**Calculated density and lattice parameter a of crystals of the CsCl type**

The density and lattice parameter a of 14 crystals of the CsCl type are shown below. They were computed with the unnamed code at the BLYP level. Unlike the other values, the mean atomic mass follows directly from the formula.

| crystal | mean atomic mass (u) | density (g/cm³) | a (Å) |
|---|---|---|---|
| KBr | 60 | 2.8 | 4.12 |
| PbTe | 167 | 7.9 | 4.13 |
| TiPd | 77 | 7.7 | 3.22 |
| TiCo | 53 | 6.5 | 3.02 |
| YRh | 96 | 7.5 | 3.49 |
| RbBr | 83 | 3.5 | 4.29 |
| AlNi | 43 | 5.7 | 2.92 |
| SrCd | 100 | 4.6 | 4.15 |
| YHg | 145 | 8.9 | 3.78 |
| TiNi | 53 | 6.3 | 3.04 |
| NaCl | 29 | 2.2 | 3.55 |
| LiPb | 107 | 7.3 | 3.65 |
| BeNi | 34 | 6.1 | 2.64 |
| ScAl | 36 | 3.0 | 3.41 |

The table shows a tendency. The larger the lattice parameter a, the higher the mean atomic mass, in most cases. Compare NaCl and TiCo. The lattice parameter a is 3.55 Å for NaCl and 3.02 Å for TiCo. The mean atomic mass is 29 u for NaCl and 53 u for TiCo. So NaCl has the larger lattice parameter a but the lower mean atomic mass. RbBr is another exception. Its lattice parameter a of 4.29 Å is larger than that of YHg (3.78 Å), yet its mean atomic mass of 83 u is lower than the 145 u of YHg. The mean lattice parameter a is 2.87 Å for the 3 crystals that contain nickel. It is 3.71 Å for the rest. RbBr has the largest lattice parameter a in the table (4.29 Å). The smallest belongs to BeNi (2.64 Å). PbTe and SrCd show how the mean atomic mass can differ at a similar lattice parameter a. The lattice parameter a is 4.13 Å and 4.15 Å. The mean atomic mass is 167 u and 100 u.